Calculated density, formation energy and maximum zone-centre phonon frequency without LO shift for 7 crystals that contain germanium are tabulated here. Method: PET-MAD-S 1.6, program: UPET 0.3.1.

| crystal | structure | density (g/cm³) | formation energy (eV/atom) | max. phonon at Γ, no LO shift (cm⁻¹) |
|---|---|---|---|---|
| Zr3Si5Ge8 | Pmm2 | 4.3 | 0.1845 | 382.55 |
| Sr3GeSe4 | Pm-3m | 4.6 | -1.7932 | 168.24 |
| Ge2BiSb3S8 | C222 | 4.9 | -0.1759 | 273.12 |
| ZnGeSeS | Pmm2 | 4.9 | -0.4049 | 304.44 |
| Ti3NbSi2Ge2 | Pmmm | 5.9 | -0.4335 | 374.46 |
| TiTaSi2Ge2 | C2 | 8.0 | -0.3955 | 362.17 |
| Th2Ge | I4/mcm | 11.0 | -0.6519 | 169.77 |

Of all entries, Zr3Si5Ge8 has the highest formation energy at 0.1845 eV/atom, while Sr3GeSe4 has the lowest at -1.7932 eV/atom. Where the formation energy is higher, the maximum zone-centre phonon frequency without LO shift is higher in most cases.

The comparison between Ge2BiSb3S8 and Ti3NbSi2Ge2 breaks the pattern. The formation energy is -0.1759 eV/atom for Ge2BiSb3S8 and -0.4335 eV/atom for Ti3NbSi2Ge2, but the maximum zone-centre phonon frequency without LO shift of Ge2BiSb3S8, 273.12 cm⁻¹, is lower than the 374.46 cm⁻¹ found for Ti3NbSi2Ge2. Of the entries, 3 contain silicon. Their formation energy averages -0.2148 eV/atom, that of the others -0.7565 eV/atom.